In this example we computed the mean nearest-neighbour distance, density of states near the Fermi level and band gap of 10 films that contain tellurium. Every calculation used PBEsol and was run in GPAW.

\begin{tabular}{lrrrrr}
\hline
crystal & crystal structure & film & mean nearest-neighbour distance (Å) & DOS within 0.2 eV of the Fermi level (states/eV per atom) & band gap (eV) \\
\hline
MnTe(110) & rock salt & 3.9 Å & 2.6697 & 0.49 & 0.000 \\
MnTe2(001) & Pa-3 & 6.3 Å & 2.5686 & 0.59 & 0.000 \\
Cd2TeSe(100) & P4/nmm & 6.2 Å & 2.7158 & 0.37 & 0.000 \\
TeSe(001) & P4/mmm & 9.4 Å & 2.7920 & 0.56 & 0.000 \\
GaSnTe2(110) & P4/mmm & 12.2 Å & 2.9329 & 0.44 & 0.000 \\
Fe2TeSe(11-20) & P-6m2 & 3.9 Å & 2.3962 & 1.44 & 0.000 \\
Fe3Te4Se2(010) & – & 9 Å, Se at the surface & 2.4328 & 0.78 & 0.000 \\
Al2GaInTe3Se(010) & Immm & 11.7 Å & 2.7968 & 0.42 & 0.000 \\
ZrWTe8(110) & P422 & 18.3 Å & 2.8118 & 0.33 & 0.000 \\
VSbTe4(100) & Pmn2\_1 & 5.4 Å & 2.6188 & 0.52 & 0.000 \\
\hline
\end{tabular}

When we sorted the crystals by density of states near the Fermi level, the mean nearest-neighbour distance mostly went the other way: where the density of states near the Fermi level was higher, the mean nearest-neighbour distance was usually smaller. The trend breaks for TeSe(001) and MnTe(110). Although the density of states near the Fermi level of TeSe(001) is higher (0.56 states/eV per atom, compared with 0.49 states/eV per atom for MnTe(110)), the mean nearest-neighbour distance of TeSe(001) is larger (2.7920 Å, compared with 2.6697 Å). GaSnTe2(110) was also an exception: its density of states near the Fermi level was higher than that of Cd2TeSe(100) (0.44 states/eV per atom against 0.37 states/eV per atom), yet its mean nearest-neighbour distance was larger (2.9329 Å against 2.7158 Å). Looking down the mean nearest-neighbour distance column, we found the largest value for GaSnTe2(110) (2.9329 Å) and the smallest for Fe2TeSe(11-20) (2.3962 Å).